We calculated the product of resistivity and mean free path, transverse speed of sound and basal-plane Drude plasma energy of 13 crystals that contain copper with PBEsol, using the unnamed plane-wave code, and collected the results in the table.

| crystal | structure | resistivity × mean free path (×10⁻¹⁶ Ω m²) | transverse speed of sound (km/s) | basal-plane Drude plasma energy (eV) |
|---|---|---|---|---|
| Sr2NiCuP2 | P-6m2 | 24.85 | 3.082 | 4.220 |
| Al3Cu2Ru | P4/mmm | 15.16 | 3.608 | 6.007 |
| NbAlCuAg | P4mm | 14.27 | 2.861 | 5.268 |
| InCuAu2 | P3m1 | 12.42 | 1.209 | 6.426 |
| TiAlCuRh | P4mm | 10.61 | 3.093 | 4.348 |
| Ti2GaCu | P4/mmm | 10.59 | 3.020 | 4.478 |
| Ta2AlCu | P4/mmm | 10.35 | 2.417 | 5.542 |
| InNi2Cu | I4/mmm | 9.85 | 2.514 | 5.119 |
| Ti2CuRh | P4/mmm | 8.85 | 2.293 | 4.462 |
| Al2CuRu3 | P-3m1 | 7.72 | 3.453 | 4.932 |
| Al3Cu | P4/mmm | 7.34 | 3.605 | 9.879 |
| NbCu2Ir | P4/mmm | 6.97 | 2.052 | 6.172 |
| Al2CuRu3 | P4/mmm | 6.03 | 3.455 | 6.550 |

Among these crystals, InCuAu2 has the lowest transverse speed of sound (1.209 km/s) and Al3Cu2Ru the highest (3.608 km/s). The transverse speed of sound does not follow the basal-plane Drude plasma energy in any clear way here. InCuAu2 and Al2CuRu3 (P4/mmm) have nearly the same basal-plane Drude plasma energy (6.426 eV and 6.550 eV), but their transverse speed of sound differs clearly: 1.209 km/s against 3.455 km/s. Take the 3 crystals that contain ruthenium. Their mean transverse speed of sound is 3.505 km/s, against 2.615 km/s for the others.